Point defects in crystals that contain oxygen: maximum atomic spin moment and gap between filled and empty levels

Below are the maximum atomic spin moment and gap between filled and empty levels for 6 point defects in crystals that contain oxygen, calculated with LDA as implemented in SIESTA 5.4.2. The geometries used here come from an earlier relaxation with PBEsol.

```
crystal    crystal structure                                                            defect  max. spin moment of an atom (μB)  gap between filled and empty levels (eV)
GeO2                    Pnnm  N-doped, −1% biaxial strain in the (100) plane, cell of 24 atoms                             0.682                                       0.4
SnC3O8                    C2                                        Ga-doped, cell of 24 atoms                             0.311                                       0.3
MnCr2O4               I4_1md                               Mn-on-Cr antisite, cell of 28 atoms                             4.246                                       0.2
TaNbAl2O8                 Cm                        Al vacancy (site 1 of 2), cell of 35 atoms                             0.490                                       0.0
Al3GaO6                   R3                                      Ga vacancy, cell of 39 atoms                             0.422                                       0.0
CdSnO3                  C2/m                                                           8.33% N                             0.718                                       0.0
```

Comparing the maximum atomic spin moment with the gap between filled and empty levels row by row, no consistent pattern shows up.